The elastic constant C11, shear modulus and formation energy below were calculated for 10 crystals that contain lithium with PET-OMat-S, using UPET.

```
crystal      structure  C11 (GPa)  shear modulus (GPa)  formation energy (eV/atom)
LiInCdNi         F-43m         98                36.55                      −0.219
CaLi3MnP3          R-3         76                26.83                      −0.627
LiCuS         P4_2/mmc        110                32.78                      −0.719
Li2TlAg        Heusler         40                13.16                      −0.239
CaLi9Co2        P6/mmm         40                 9.18                       0.220
LiSnTeSe           R3m         64                19.25                      −0.595
Li3Ge2          P4/mbm         48                18.44                      −0.274
Li2Co3Ni3C2      P-4m2        356                80.74                      −0.026
LiAlSe2            R3m         70                16.09                      −0.979
Li3As            Fm-3m         54                29.95                      −0.699
```

Elastic constant C11 and shear modulus mostly rise together: a higher elastic constant C11 usually means a higher shear modulus. LiAlSe2 and Li3As are an exception. With 70 GPa against 54 GPa, LiAlSe2 has the higher elastic constant C11, yet its shear modulus of 16.09 GPa is lower than the 29.95 GPa of Li3As. Li2Co3Ni3C2 tops the table in shear modulus with 80.74 GPa, while CaLi9Co2 is at the bottom with 9.18 GPa.